## Table of defect formation energy, density of states near the Fermi level, maximum shift of a host atom and outward shift of the neighbours for tantalum vacancies

The table below lists the calculated defect formation energy, density of states near the Fermi level, maximum shift of a host atom and outward shift of the neighbours of 6 tantalum vacancies, obtained with r2SCAN+rVV10 in the unnamed plane-wave code.

```
crystal   crystal structure                                       defect  defect formation energy (eV)  DOS within 0.4 eV of the Fermi level (states/eV per atom)  max. shift of a host atom (Å)  mean outward shift of neighbours (Å)
TaNb4N5               P-6m2                 Ta vacancy, cell of 39 atoms                         4.120                                                        0.2                           0.16                                 0.073
TaWSe2S2               P3m1                 Ta vacancy, cell of 23 atoms                         4.574                                                        0.2                           0.16                                 0.043
TaS2                    R3m   Ta vacancy (site 1 of 2), cell of 23 atoms                         1.126                                                        0.5                           0.11                                −0.061
TaSn2                I4/mcm                 Ta vacancy, cell of 23 atoms                         1.419                                                        0.6                           0.07                                −0.003
Ta4Co3               P6/mmm  Ta vacancy (15-fold site), cell of 27 atoms                         3.809                                                        0.9                           0.14                                 0.016
Ta3Nb                 Fm-3m  Ta vacancy (next to 8 Ta), cell of 31 atoms                         3.217                                                        1.2                           0.15                                −0.148
```

Next, set defect formation energy against maximum shift of a host atom. On the whole, the crystals with a higher defect formation energy are those with a larger maximum shift of a host atom. Against the tendency, the Ta vacancy in TaSn2 combines a higher defect formation energy than the Ta vacancy in TaS2 (1.419 eV against 1.126 eV) with a maximum shift of a host atom that is smaller (0.07 Å against 0.11 Å).

We treat the defects as neutral and take their energies for exchange of atoms with the pure elements.